Calculated electron affinity and band gap of films with (11-20) faces

The 9 films with (11-20) faces below are listed with their electron affinity and band gap, computed by TPSS in VASP. The geometries were taken from a prior relaxation with PBE.

| crystal | crystal structure | film | electron affinity (eV) | band gap (eV) |
|---|---|---|---|---|
| SnC(11-20) | wurtzite | 3.6 Å, H-capped | 1.7 | 3.77 |
| Mg2PCl(11-20) | P3m1 | 11.9 Å | 3.2 | 1.77 |
| LiBiO3(11-20) | R-3c | 8.2 Å | 7.0 | 0.27 |
| ZnTe(11-20) | wurtzite | 8.7 Å | 3.2 | 2.19 |
| HgGeAsN(11-20) | P3m1 | 7.7 Å | 4.2 | 1.00 |
| GaInAs2(11-20) | R3m | 8.4 Å | 3.9 | 1.04 |
| AlSb(11-20) | wurtzite | 8.8 Å | 3.7 | 1.36 |
| GaInSb2(11-20) | P3m1 | 9.1 Å | 3.8 | 0.98 |
| Zn2TeSe(11-20) | P3m1 | 8.4 Å | 3.6 | 2.03 |

No crystal in the table exceeds LiBiO3(11-20) in electron affinity (7.0 eV), and none falls below SnC(11-20) (1.7 eV). Crystals with a larger band gap tend to have a smaller electron affinity. The trend does not hold for HgGeAsN(11-20) relative to GaInSb2(11-20): band gap 1.00 eV against 0.98 eV, electron affinity 4.2 eV against 3.8 eV. The crystal with the larger band gap thus has the larger electron affinity.